## Maximum gap near the Fermi level and maximum atomic spin moment of bismuth-doped crystals

Here are 7 bismuth-doped crystals, each with its maximum gap near the Fermi level and maximum atomic spin moment. The numbers come from calculations with mBJ, run in VASP. These calculations start from structures relaxed with r2SCAN.

| crystal | crystal structure | defect | max. gap near the Fermi level (eV) | max. spin moment of an atom (μB) |
|---|---|---|---|---|
| Si3GeO8 | Cmmm | Bi-doped, cell of 24 atoms | 3.5 | 0.213 |
| Sr3GeO5 | P-43m | Bi-doped, cell of 36 atoms | 2.5 | 0.213 |
| Si5GeN8 | I-4 | Bi-doped, cell of 56 atoms | 2.3 | 0.172 |
| BeS | zinc blende | Bi-doped, cell of 54 atoms | 2.1 | 0.507 |
| Si3Ge3N8 | R3 | Bi-doped, cell of 28 atoms | 1.4 | 0.265 |
| TiSnO3 | P4mm | Bi-doped, cell of 30 atoms | 1.3 | 0.268 |
| SnC | zinc blende | Bi-doped, cell of 32 atoms | 0.8 | 0.130 |

The maximum gap near the Fermi level and the maximum atomic spin moment do not follow each other in any obvious way. The maximum atomic spin moment is largest for Bi-doped BeS (0.507 μB) and smallest for Bi-doped SnC (0.130 μB).